# The formation energy and mean nearest-neighbour distance of crystals that contain carbon

We collect here the formation energy and mean nearest-neighbour distance of 10 crystals that contain carbon. PBEsol calculations in the unnamed code provide every value.

```
crystal     structure  formation energy (eV/atom)  mean nearest-neighbour distance (Å)
Ti4C3            Cmmm                      −0.870                                 2.10
SiSnC8             P1                       0.760                                 1.64
Si6Ge7Sn2C       P3m1                       0.235                                 2.34
VSi4C5           Imm2                      −0.064                                 1.89
ZnCdC2N4        P-3m1                       0.039                                 1.49
ZrHfC2           R-3m                      −0.970                                 2.31
Ta5NbC3          P31m                      −0.646                                 2.17
ZrTiC             R3m                      −0.667                                 2.17
ZrTi2C3        I4/mmm                      −0.848                                 2.14
Si2SnTe8C        P3m1                       0.642                                 2.43
```

We find no clear connection between the formation energy and the mean nearest-neighbour distance among these crystals. ZrHfC2 has the lowest formation energy of the set and SiSnC8 the highest, with −0.970 eV/atom and 0.760 eV/atom. The 3 crystals that contain tin have a mean formation energy of 0.546 eV/atom, the others one of −0.575 eV/atom.